**Data set of point defects in crystals that contain selenium with substitution energy, change in volume per atom and distance to the site's neighbours**

The data set covers 11 point defects in crystals that contain selenium. For each of them it gives the substitution energy, change in volume per atom and distance to the site's neighbours, calculated with PET-OMat-S using UPET.

\begin{tabular}{lrrrrr}
\hline
crystal & crystal structure & defect & substitution energy (eV) & change in volume (\%) & mean distance to neighbours (Å) \\
\hline
AlGaAg2Se4 & I-4 & Sn-doped, cell of 32 atoms & 1.787 & 2.334 & 2.67 \\
Zn3CdTe2Se2 & Pm & In-doped, cell of 32 atoms & 0.728 & 2.043 & 2.78 \\
Cd3Hg3Te4Se2 & Cm & Sb-doped, cell of 24 atoms & 1.480 & 1.423 & 2.77 \\
CdSe & wurtzite & Te-doped, cell of 36 atoms & 0.413 & 1.115 & 2.82 \\
NbCu3Se4 & P-43m & Te-doped, cell of 32 atoms & 0.442 & 0.908 & 2.62 \\
MgCdSeS & R3m & P-doped, cell of 28 atoms & 2.118 & 0.880 & 2.50 \\
MgMnTeSe & Cm & Cu-doped, cell of 32 atoms & -0.046 & 0.744 & 2.64 \\
Sr5TeSe4 & I4/m & As-doped, cell of 40 atoms & 2.368 & 0.573 & 3.11 \\
Cd2TeSe & P-4m2 & As-doped, cell of 32 atoms & 1.483 & 0.050 & 2.61 \\
GaCuSeS & I2\_12\_12\_1 & Zn-doped, cell of 32 atoms & -0.021 & -0.211 & 2.41 \\
MgPbSeS & R3m & Ga-doped, cell of 28 atoms & 0.726 & -1.256 & 2.99 \\
\hline
\end{tabular}

At the top end of the substitution energy range stands As-doped Sr5TeSe4 with 2.368 eV. The bottom end is Cu-doped MgMnTeSe with −0.046 eV. Sorting the entries by substitution energy does not put them in any recognisable order of distance to the site's neighbours.

Neutral defects only are considered here. Their energies count atoms as exchanged with the pure elements.